## Point defects in crystals that contain molybdenum: maximum shift of a host atom and outward shift of the neighbours

For 10 point defects in crystals that contain molybdenum, PET-MAD-S 1.6 calculations in UPET 0.3.1 yield the maximum shift of a host atom and outward shift of the neighbours shown in the table.

| crystal | crystal structure | defect | max. shift of a host atom (Å) | mean outward shift of neighbours (Å) |
|---|---|---|---|---|
| MoS3 | Imma | Mo-on-S antisite (3-fold site), cell of 32 atoms | 0.802 | -0.159 |
| W3Mo5N8 | Pm | Mo vacancy (site 4 of 5), cell of 31 atoms | 0.221 | 0.054 |
| MoN | P6_3mc | Mo vacancy (site 1 of 2), cell of 31 atoms | 0.179 | 0.022 |
| Al5CuWMo | P4/mmm | W vacancy, cell of 31 atoms | 0.145 | 0.007 |
| MoB4 | Immm | B vacancy, cell of 24 atoms | 0.143 | 0.124 |
| GaMo2C | P6_3/mmc | Mo vacancy, cell of 31 atoms | 0.095 | -0.084 |
| MoSi3C4 | P3m1 | Mo-on-Si antisite (site 2 of 3), cell of 32 atoms | 0.088 | 0.084 |
| MoP | WC type | Mo vacancy, +1.2% biaxial strain in the (0001) plane, cell of 35 atoms | 0.063 | -0.048 |
| Ti2NbMoN4 | P3m1 | N vacancy (next to 6 Ti), cell of 31 atoms | 0.060 | 0.040 |
| WMoN2 | Pmm2 | Mo-on-W antisite, cell of 32 atoms | 0.028 | 0.025 |

At 0.802 Å, the maximum shift of a host atom of the Mo-on-S antisite in MoS3 is the largest in the set. The Mo-on-W antisite in WMoN2 has the smallest, 0.028 Å. We see no clear trend linking the outward shift of the neighbours to the maximum shift of a host atom in these data.